Crystals of space group Cm that contain sulfur, with calculated mean nearest-neighbour distance and density

Below are 10 crystals of space group Cm that contain sulfur. For each, the table gives mean nearest-neighbour distance and density as calculated with MACE-MPA-0 in MACE.

```
crystal     mean nearest-neighbour distance (Å)  density (g/cm³)
PbSb2S3O3                                  2.21            5.464
CoNiGeS4                                   2.23            4.368
CoNiPbS4                                   2.25            5.447
CoNiSnS4                                   2.26            4.645
Zn3SeS2                                    2.38            4.385
Mg5CdSe4S2                                 2.52            3.226
Ti5Se3S                                    2.54            5.239
ScInS3                                     2.55            3.853
HfSnSe2S2                                  2.61            5.575
Pt2Pb3SeS4                                 2.67            8.600
```

Pt2Pb3SeS4 has the largest mean nearest-neighbour distance in the table, 2.67 Å. PbSb2S3O3 has the smallest mean nearest-neighbour distance, 2.21 Å. In this table, mean nearest-neighbour distance and density show no clear relation. Down one group: CoNiGeS4 2.23 Å, CoNiSnS4 2.26 Å, CoNiPbS4 2.25 Å. The mean nearest-neighbour distance does not change in one direction.